Formation energy and mean nearest-neighbour distance for a set of crystals of four elements

The formation energy and mean nearest-neighbour distance given here for 9 crystals of four elements are calculated values, obtained with PET-OMat-S in UPET.

| crystal | structure | formation energy (eV/atom) | mean nearest-neighbour distance (Å) |
|---|---|---|---|
| KLiZrN2 | P-4m2 | -0.918 | 2.2633 |
| SiGe2PbS5 | Cm | -0.276 | 2.3677 |
| PdPt3Si2Ge2 | Pm | -0.553 | 2.4742 |
| ZrHf2NiSi4 | Pm | -0.581 | 2.4962 |
| ZrTi2WSi4 | Pmmm | -0.344 | 2.5871 |
| Li2AlGaGe2 | F-43m | -0.290 | 2.6031 |
| InCoAgSb | Pmn2_1 | 0.094 | 2.6330 |
| In4SbAs2P | Amm2 | -0.174 | 2.6577 |
| NiCuAgBi | F-43m | 0.288 | 2.8180 |

The highest formation energy in the table is found for NiCuAgBi (0.288 eV/atom), the lowest for KLiZrN2 (-0.918 eV/atom). In most cases, the mean nearest-neighbour distance is larger where the formation energy is higher. One departure is seen for SiGe2PbS5, whose formation energy of -0.276 eV/atom is higher than the -0.581 eV/atom of ZrHf2NiSi4, while its mean nearest-neighbour distance of 2.3677 Å is smaller than the 2.4962 Å of ZrHf2NiSi4.

It cannot be concluded from these calculations that all of the crystals can be made. Some exist only on paper.